**Computed densities for crystals that contain silicon**

Using CP2K 2026.2 and optB88-vdW, we obtained the densities of 10 crystals that contain silicon, listed in the table that follows. The mean atomic mass in the table is not a calculated quantity. It follows directly from the chemical formula.

```
crystal           mean atomic mass (u)  density (g/cm³)
Si6GeC (Pm)                         32             2.92
Si2SnO6 (C2)                        30             3.65
Si3Ge2C5 (R3m)                      29             3.89
YSi (Cmcm)                          58             4.48
ZrTiWSi6 (P2)                       55             6.05
YHfCu2Si4 (P4mm)                    63             6.24
YTaCu2Si4 (P4mm)                    64             6.52
HfTiSi2Ge2 (C2)                     71             7.12
WSi2 (I4/mmm)                       80             9.63
YOs2Si2 (I4/mmm)                   105            10.36
```

At the top end of the density values sits YOs2Si2 with 10.36 g/cm³. At the bottom end is Si6GeC with 2.92 g/cm³. Crystals with a higher density tend to have a higher mean atomic mass as well, though not necessarily without exceptions. Si3Ge2C5 and Si6GeC run against this pattern. Si3Ge2C5 has the higher density (3.89 g/cm³ vs. 2.92 g/cm³), and still its mean atomic mass, 29 u, is lower than the 32 u found for Si6GeC. What makes Si6GeC less dense than Si3Ge2C5, even with its heavier atoms, is the space each atom takes up: 18.00 Å³, against 12.35 Å³.